## Table of maximum atomic spin moment and formation energy for crystals of the CsCl type

Below are 9 crystals of the CsCl type with their maximum atomic spin moment and formation energy. The values come from calculations with PBEsol, run in ABINIT. The mean atomic mass is fixed by the formula. It is not an output of the calculations.

\begin{tabular}{lrrr}
\hline
crystal & max. spin moment of an atom (μB) & formation energy (eV/atom) & mean atomic mass (u) \\
\hline
MnHg & 3.55 & 0.2685 & 127.8 \\
FePt & 2.98 & -0.0121 & 125.5 \\
FePd & 3.04 & 0.1211 & 81.1 \\
CoCu & 1.44 & 0.2697 & 61.2 \\
FeCo & 2.76 & -0.0319 & 57.4 \\
FeNi & 2.74 & 0.0930 & 57.3 \\
MnCo & 2.67 & 0.0183 & 56.9 \\
MnFe & 1.70 & 0.0826 & 55.4 \\
CoSi & 0.47 & -0.5145 & 43.5 \\
\hline
\end{tabular}

Where the maximum atomic spin moment is larger, the mean atomic mass is mostly higher as well. One exception is FeNi against CoCu. FeNi has the larger maximum atomic spin moment (2.74 μB against 1.44 μB), but its mean atomic mass is lower: 57.3 u against 61.2 u.